### A look at formation energies in crystals of three elements

For 13 crystals of three elements, the formation energies shown below come from calculations with PBEsol, run in the unnamed code. No calculation was needed for the mean atomic mass, which the formula determines.

```
crystal                    formation energy (eV/atom)  mean atomic mass (u)
CsCaF3 (cubic perovskite)                       -3.49                 46.00
Mn3PO7 (R3m)                                    -1.77                 27.98
ScBN2 (Pmc2_1)                                  -1.15                 20.95
Al6AsN5 (Cm)                                    -1.06                 25.57
Nb2Mo3N5 (P-6m2)                                -0.82                 54.37
TaAlN (P4/nmm)                                  -0.68                 73.98
Al2PN (R-3m)                                    -0.51                 24.74
PdPt2Sn6 (P-3m1)                                -0.47                134.32
HfCo6Ge6 (P6/mmm)                               -0.39                 74.45
Ga7SbAs8 (Pm)                                   -0.18                 75.57
In3SbAs2 (P3m1)                                 -0.13                102.68
SrHfC4 (C2/m)                                    0.03                 52.36
SiGe18Pb (Pm)                                    0.05                 77.13
```

Looking at formation energy alone, SiGe18Pb leads with 0.05 eV/atom, and CsCaF3 trails with -3.49 eV/atom. By and large, the higher the formation energy, the higher the mean atomic mass. SrHfC4 and PdPt2Sn6 go against this tendency. SrHfC4 has the higher formation energy (0.03 eV/atom against -0.47 eV/atom), yet its mean atomic mass is lower than that of PdPt2Sn6: 52.36 u compared with 134.32 u.